**Calculated mean nearest-neighbour distance and lattice parameter c for crystals of space group P4/nmm that contain nitrogen**

This entry collects mean nearest-neighbour distance and lattice parameter c of 11 crystals of space group P4/nmm that contain nitrogen, each obtained with PBEsol in GPAW 26.7.0.

```
crystal  mean nearest-neighbour distance (Å)   c (Å)
TiTa2N                                2.2138  11.371
TiMo2N                                2.1879  10.741
ZrWN                                  2.1867   9.450
RuWN                                  2.2944   8.666
BaZrN2                                2.2221   8.326
TaRuN                                 2.1153   7.865
VRuN                                  2.0009   7.757
TaMoN                                 2.1658   7.745
VWN                                   2.0959   7.416
TaVN                                  2.1119   7.379
NbCrN                                 2.0448   7.269
```

The lattice parameter c ranges from 7.269 Å for NbCrN to 11.371 Å for TiTa2N. A larger mean nearest-neighbour distance generally goes with a larger lattice parameter c across these crystals. TaVN and VRuN go against this tendency: TaVN has the larger mean nearest-neighbour distance (2.1119 Å against 2.0009 Å), yet its lattice parameter c is smaller (7.379 Å against 7.757 Å). With mean nearest-neighbour distances of 2.2138 Å and 2.2221 Å, TiTa2N and BaZrN2 are almost alike in mean nearest-neighbour distance, yet their lattice parameters c differ clearly: 11.371 Å against 8.326 Å.